Crystals that contain indium: mean nearest-neighbour distance and density of states near the Fermi level

Calculated mean nearest-neighbour distance and density of states near the Fermi level of 12 crystals that contain indium are given below. Method: RPBE. Program: SIESTA. Mean atomic mass: from the formula, not from the calculations.

| crystal | mean nearest-neighbour distance (Å) | mean atomic mass (u) | DOS within 0.2 eV of the Fermi level (states/eV per atom) |
|---|---|---|---|
| GaInTe2 (P4/mmm) | 3.11 | 110 | 0.502 |
| InAg (WC type) | 3.06 | 111 | 0.311 |
| La2InRh2 (P4/mbm) | 2.97 | 120 | 0.639 |
| InCuAg2 (P3m1) | 2.85 | 99 | 0.269 |
| InCuAg (P3m1) | 2.80 | 95 | 0.281 |
| Li3GaIn (R3m) | 2.80 | 41 | 0.216 |
| InNiAg (P6_3/mmc) | 2.75 | 94 | 0.577 |
| InCuPd (P3m1) | 2.71 | 95 | 0.371 |
| InNi2Sb (Pmn2_1) | 2.62 | 88 | 0.433 |
| InNiCu (P3m1) | 2.61 | 79 | 0.525 |
| AlInO3 (cubic perovskite) | 2.03 | 38 | 0.268 |
| In3B5C (Amm2) | 1.98 | 46 | 0.239 |

As a tendency, mean nearest-neighbour distance is larger in crystals whose mean atomic mass is higher. The tendency does not hold for InNi2Sb and Li3GaIn. Although the mean atomic mass of InNi2Sb (88 u) is higher than that of Li3GaIn (41 u), its mean nearest-neighbour distance (2.62 Å) is smaller than that of Li3GaIn (2.80 Å). La2InRh2 and GaInTe2 form another exception: La2InRh2 has the higher mean atomic mass (120 u against 110 u), yet its mean nearest-neighbour distance is smaller (2.97 Å against 3.11 Å).